Summary of mean nearest-neighbour distances across crystals of space group R-3m

For 9 crystals of space group R-3m, the table lists mean nearest-neighbour distances. These are calculated values, obtained with PBEsol in the unnamed plane-wave code. Just to be clear, the mean atomic masses are not computed results but are simply derived from the formulae.

```
crystal	mean nearest-neighbour distance (Å)	mean atomic mass (u)
Ag5PBr2	2.63	91.3
Hf3Al4C6	2.11	55.0
Cd6As3P	2.68	93.0
Pt	2.75	195.1
Ga2HgSe2	2.70	99.6
FeCuSi4	2.29	38.6
NaWO2	2.17	59.7
Sn4C3O	2.35	65.9
GaCuSe2	2.32	72.8
```

Broadly, the larger the mean nearest-neighbour distance, the higher the mean atomic mass, though the rule is not strict. The trend breaks down for FeCuSi4 and Hf3Al4C6. Although FeCuSi4 has the larger mean nearest-neighbour distance of the two (2.29 Å and 2.11 Å), its mean atomic mass is lower than that of Hf3Al4C6 (38.6 u and 55.0 u).